Table of band gaps for crystals that contain oxygen

For 8 crystals that contain oxygen, the table gives the band gaps as calculated with PBEsol in CP2K. The crystal structures had been relaxed with r2SCAN beforehand. The mean atomic mass comes from the formula alone, not from the calculations.

| crystal | structure | band gap (eV) | mean atomic mass (u) |
|---|---|---|---|
| HfO2 | Pbcn | 4.7 | 70.2 |
| ZrHf2Ge2O10 | R3m | 2.0 | 50.2 |
| BaSrPt2O6 | P-6m2 | 1.6 | 71.1 |
| Zr6TiGeO16 | C2 | 3.6 | 38.5 |
| HfWO4 | Pmmm | 0.0 | 71.1 |
| Hf3SnO8 | P2 | 3.7 | 65.2 |
| Sr2ZrTaO6 | I4/m | 0.0 | 54.3 |
| MgZnCd2O4 | Amm2 | 0.3 | 47.3 |

For these crystals, the band gap gives no clear indication of the mean atomic mass.